The numbers below are calculated, not measured. They give band gap, electron affinity, ionisation energy and surface energy relative to the bulk and H2 for 8 films with (11-20) faces, from PBE runs in the unnamed plane-wave code.

| crystal | crystal structure | film | band gap (eV) | electron affinity (eV) | ionisation energy (eV) | surface energy against bulk and H2 (J/m²) |
|---|---|---|---|---|---|---|
| GeSn3(11-20) | P3m1 | 9.1 Å, H-capped | 0.6 | 4.1 | 4.72 | 0.40 |
| Si2Sn(11-20) | P3m1 | 4.1 Å, H-capped | 2.0 | 3.1 | 5.06 | 0.16 |
| Ge3Sn(11-20) | R3m | 6.4 Å, H-capped | 0.9 | 3.8 | 4.66 | 0.33 |
| SiGe4Sn(11-20) | P3m1 | 6.2 Å, H-capped | 1.2 | 3.5 | 4.69 | 0.25 |
| Si3Ge(11-20) | P3m1 | 3.9 Å, H-capped | 2.9 | 2.7 | 5.58 | 0.17 |
| Si3Sn(11-20) | R3m | 6.1 Å, H-capped | 1.5 | 3.4 | 4.84 | 0.11 |
| SiGe(11-20) | P3m1 | 7.9 Å, H-capped | 1.2 | 3.4 | 4.60 | 0.20 |
| GeSn(11-20) | R-3m | 6.6 Å, H-capped | 0.7 | 4.0 | 4.71 | 0.29 |

GeSn3(11-20) has the highest surface energy relative to the bulk and H2, at 0.40 J/m². Si3Sn(11-20) has the lowest, at 0.11 J/m². Surface energy relative to the bulk and H2 and band gap tend to go opposite ways. Where the surface energy relative to the bulk and H2 is higher, the band gap is usually smaller. The trend breaks for Si3Ge(11-20) and Si3Sn(11-20). Their surface energies relative to the bulk and H2 are 0.17 J/m² and 0.11 J/m², their band gaps 2.9 eV and 1.5 eV. So Si3Ge(11-20) has the higher surface energy relative to the bulk and H2 but a larger band gap. The 5 crystals that contain silicon have a mean surface energy relative to the bulk and H2 of 0.18 J/m². The others average 0.34 J/m².